**Calculated formation energy and maximum atomic spin moment of crystals that contain germanium**

The table lists the formation energy and maximum atomic spin moment of 15 crystals that contain germanium, calculated with PBE in VASP. Unlike the other columns, the mean atomic mass requires no calculation, only the formula.

\begin{tabular}{lrrr}
\hline
crystal & formation energy (eV/atom) & max. spin moment of an atom (μB) & mean atomic mass (u) \\
\hline
LuCr6Ge6 (P6/mmm) & -0.19 & 0.00 & 70.98 \\
NiIrGe4 (I4/mcm) & -0.15 & 0.00 & 90.24 \\
Sc3CoGe3 (Pnma) & -0.75 & 0.00 & 58.81 \\
GaNi2Ge3 (C222\_1) & -0.23 & 0.00 & 67.50 \\
Nb2VGe2 (P4/mbm) & -0.36 & 0.35 & 76.40 \\
VRe7Si13Ge (Cm) & -0.34 & 0.36 & 81.46 \\
Cr2Co5Ge5 (Cmcm) & 0.02 & 0.59 & 63.48 \\
Co5Pd3Si2Ge2 (Pmm2) & -0.27 & 0.63 & 67.95 \\
Co3IrSiGe (Pm) & -0.27 & 0.92 & 78.29 \\
V4Ir7Ge6 (Im-3m) & -0.25 & 1.81 & 116.77 \\
ZrMn6Ge6 (P6/mmm) & -0.30 & 2.14 & 65.89 \\
HfFe5Ge2Sn2 (Cm) & -0.04 & 2.45 & 84.04 \\
SrFe2AuGe (P4/nmm) & -0.09 & 2.50 & 93.78 \\
Mn2GeSn2 (Cmce) & 0.06 & 2.82 & 83.99 \\
Sr2MnAuGe2 (Pnma) & -0.42 & 3.47 & 95.40 \\
\hline
\end{tabular}

The formation energy ranges from -0.75 eV/atom for Sc3CoGe3 to 0.06 eV/atom for Mn2GeSn2. Sorting by formation energy gives no consistent order in maximum atomic spin moment.